This page gives calculated outward shift of the neighbours and maximum shift of a host atom for 15 point defects in crystals that contain tin. The calculations were done in the unnamed code at the PBEsol level.

| crystal | crystal structure | defect | mean outward shift of neighbours (Å) | max. shift of a host atom (Å) |
|---|---|---|---|---|
| Ge3Sn | Fmm2 | Sn vacancy, cell of 31 atoms | −0.36 | 0.55 |
| Ba3Ti2SnO9 | Cmm2 | Ba vacancy (site 2 of 2), cell of 29 atoms | 0.07 | 0.10 |
| CoCuSn2 | P-3m1 | Cu-on-Co antisite, cell of 36 atoms | 0.06 | 0.09 |
| Sn3PbO4 | – | Sn vacancy (site 2 of 2), sheet, cell of 31 atoms | 0.09 | 1.12 |
| SnPb3Se4 | Pmn2_1 | Sn-on-Se antisite (site 2 of 3), cell of 32 atoms | 0.03 | 0.12 |
| TaSn2 | I4/mcm | Ta vacancy, cell of 23 atoms | −0.01 | 0.06 |
| ZnCdSn2As4 | I-4 | Zn vacancy, cell of 39 atoms | −0.31 | 0.32 |
| Cd2Sn2Sb3P | C2 | Cd vacancy, cell of 31 atoms | −0.41 | 0.53 |
| HfSnO4 | Cm | Hf-on-Sn antisite (site 2 of 2), cell of 36 atoms | 0.01 | 0.07 |
| SiGe3Sn2N8 | Cm | N vacancy (site 3 of 6), cell of 27 atoms | 0.06 | 0.23 |
| Nb3Sn | Pm-3n | Sn vacancy, cell of 31 atoms | −0.04 | 0.04 |
| LaSn3 | Cu3Au type | La vacancy, cell of 31 atoms | −0.14 | 0.14 |
| Si3GeSnC3 | R3m | Si vacancy (site 3 of 3), cell of 31 atoms | 0.05 | 0.40 |
| Fe3Sn | Fm-3m | Fe-on-Sn antisite, cell of 32 atoms | −0.15 | 0.15 |
| CuAuSn2 | P3m1 | Cu-on-Sn antisite (site 4 of 6), cell of 36 atoms | −0.06 | 0.11 |

In this table the outward shift of the neighbours and the maximum shift of a host atom do not seem to be related in any clear way.